## Crystals of space group I4/mmm that contain oxygen: calculated minimum optical phonon frequency and elastic constant C13

Here I report calculated minimum optical phonon frequency and elastic constant C13 for 8 crystals of space group I4/mmm that contain oxygen. All values come from PET-OMat-S calculations carried out in UPET.

```
crystal      min. optical phonon at Γ (cm⁻¹)  C13 (GPa)
La2FeO4                                   29         74
Ba2La2CuO6                               -46         49
Ag4WO4                                    31         69
Ba3Pb2O7                                  44         54
Ba2Ca3As2O2                               47         18
CrCd2O4                                  -76        111
Ba3Sn2O7                                  67         67
Fe2NiO3                                  132        134
```

The elastic constant C13 does not follow the minimum optical phonon frequency in any clear way here.

Following common practice, I give imaginary phonon frequencies in the table as negative values, and each of them marks the structure as unstable in this form.